### Calculated volume per atom and Fermi velocity of crystals of two elements

For 11 crystals of two elements, the table gives the volume per atom and Fermi velocity as we calculate them with LAK, using VASP 6.6.1.

<table>
<tr><th>crystal</th><th>structure</th><th>volume per atom (Å³)</th><th>mean Fermi velocity (×10⁵ m/s)</th></tr>
<tr><td>PtSn2</td><td>fluorite</td><td>23.4</td><td>9.7</td></tr>
<tr><td>BiSe</td><td>rock salt</td><td>30.8</td><td>9.3</td></tr>
<tr><td>IrRu</td><td>R-3m</td><td>14.3</td><td>6.9</td></tr>
<tr><td>MoP</td><td>NiAs type</td><td>14.8</td><td>6.0</td></tr>
<tr><td>HfSi</td><td>Cmmm</td><td>17.9</td><td>5.7</td></tr>
<tr><td>FePt3</td><td>Cu3Au type</td><td>15.3</td><td>5.3</td></tr>
<tr><td>TiAl3</td><td>I4/mmm</td><td>15.8</td><td>5.1</td></tr>
<tr><td>HfIr3</td><td>Cu3Au type</td><td>15.7</td><td>4.8</td></tr>
<tr><td>PtMo</td><td>Pmma</td><td>15.6</td><td>4.4</td></tr>
<tr><td>GaPt3</td><td>Cu3Au type</td><td>15.5</td><td>3.6</td></tr>
<tr><td>CoSn</td><td>NiAs type</td><td>17.6</td><td>3.5</td></tr>
</table>

Of all entries, BiSe shows the largest volume per atom (30.8 Å³) and IrRu the smallest volume per atom (14.3 Å³). For these crystals, the Fermi velocity tells us little about the volume per atom: the two show no clear relation.